Calculated density of states near the Fermi level and Fermi velocity of crystals with the rock-salt structure

The following values are calculated, not measured: density of states near the Fermi level and Fermi velocity for 14 crystals with the rock-salt structure, obtained with WC in Elk. Before these calculations, the structures were relaxed with a different method, PBEsol.

```
crystal  DOS within 0.2 eV of the Fermi level (states/eV per atom)  mean Fermi velocity (×10⁵ m/s)
CdO                                                           0.24                            2.34
FeO                                                           0.66                            3.12
VN                                                            0.82                            4.49
CuO                                                           0.72                            4.76
PaC                                                           0.82                            4.80
WP                                                            1.06                            5.23
CdTe                                                          0.44                            5.83
LaTe                                                          0.69                            6.37
AlP                                                           0.33                            6.51
AlAs                                                          0.40                            7.40
InSe                                                          0.48                            8.81
TaC                                                           0.31                            9.58
TaN                                                           0.41                            9.68
BiTe                                                          0.77                           12.22
```

The density of states near the Fermi level and the Fermi velocity vary largely independently of each other in these data. The density of states near the Fermi level ranges from 0.24 states/eV per atom for CdO to 1.06 states/eV per atom for WP.